This table collects calculated density of states near the Fermi level, mean nearest-neighbour distance and lattice parameter b for 9 crystals of space group C222 that contain nickel. The calculations were carried out in GPAW with PBEsol.

```json
[
  {"crystal": "Al4Ni2W3", "DOS within 0.2 eV of the Fermi level (states/eV per atom)": 0.74, "mean nearest-neighbour distance (Å)": 2.53, "b (Å)": 8.053},
  {"crystal": "Al4Ni2Mo3", "DOS within 0.2 eV of the Fermi level (states/eV per atom)": 0.82, "mean nearest-neighbour distance (Å)": 2.54, "b (Å)": 8.056},
  {"crystal": "Ta3Al4Ni2", "DOS within 0.2 eV of the Fermi level (states/eV per atom)": 0.82, "mean nearest-neighbour distance (Å)": 2.55, "b (Å)": 8.387},
  {"crystal": "Ti3Al4Ni2", "DOS within 0.2 eV of the Fermi level (states/eV per atom)": 0.87, "mean nearest-neighbour distance (Å)": 2.54, "b (Å)": 8.546},
  {"crystal": "Hf2CoNi3Si4", "DOS within 0.2 eV of the Fermi level (states/eV per atom)": 0.55, "mean nearest-neighbour distance (Å)": 2.36, "b (Å)": 9.650},
  {"crystal": "CoNiSn8", "DOS within 0.2 eV of the Fermi level (states/eV per atom)": 0.49, "mean nearest-neighbour distance (Å)": 2.67, "b (Å)": 11.352},
  {"crystal": "NiAuSn8", "DOS within 0.2 eV of the Fermi level (states/eV per atom)": 0.39, "mean nearest-neighbour distance (Å)": 2.71, "b (Å)": 11.411},
  {"crystal": "NiAgSn8", "DOS within 0.2 eV of the Fermi level (states/eV per atom)": 0.40, "mean nearest-neighbour distance (Å)": 2.71, "b (Å)": 11.426},
  {"crystal": "Ga4CdNiBi4", "DOS within 0.2 eV of the Fermi level (states/eV per atom)": 0.51, "mean nearest-neighbour distance (Å)": 2.70, "b (Å)": 11.653}
]
```

Crystals whose mean nearest-neighbour distance is larger mostly turn out to have a larger lattice parameter b as well. Al4Ni2Mo3 goes against this. Its mean nearest-neighbour distance is larger than that of Hf2CoNi3Si4 (2.54 Å against 2.36 Å), yet its lattice parameter b is smaller (8.056 Å against 9.650 Å). The 4 crystals that contain aluminium have a mean lattice parameter b of 8.261 Å, whereas the others have a mean of 11.098 Å.